The shear modulus and basal-plane product of resistivity and mean free path of crystals that contain germanium

Calculations with PBEsol in the unnamed plane-wave code provide the shear modulus and basal-plane product of resistivity and mean free path of 10 crystals that contain germanium, which are set out in the table below.

```
crystal           shear modulus (GPa)  basal-plane product of resistivity and mean free path (×10⁻¹⁶ Ω m²)
SrMg2InGe (I4mm)                 31.4                                                                 18.6
SrNiGe3 (I4mm)                   45.3                                                                 14.0
LaMg2Ge2 (P-3m1)                 27.0                                                                 15.4
HfTiGe (P4/nmm)                  43.3                                                                 11.8
TaSiGe2 (R-3m)                   52.2                                                                 12.5
WGeC2 (R3m)                      91.4                                                                 13.8
TaWSi2Ge2 (P4mm)                157.6                                                                 16.3
Pd2SiGe (P4/mmm)                 10.7                                                                  9.3
RuMoGe (P-6m2)                  102.0                                                                 12.7
TaNbGe (P3m1)                    38.2                                                                 13.2
```

In this table, the basal-plane product of resistivity and mean free path and the shear modulus do not appear to be related in any clear way. The highest shear modulus in the table is found for TaWSi2Ge2, namely 157.6 GPa, and the lowest for Pd2SiGe, namely 10.7 GPa.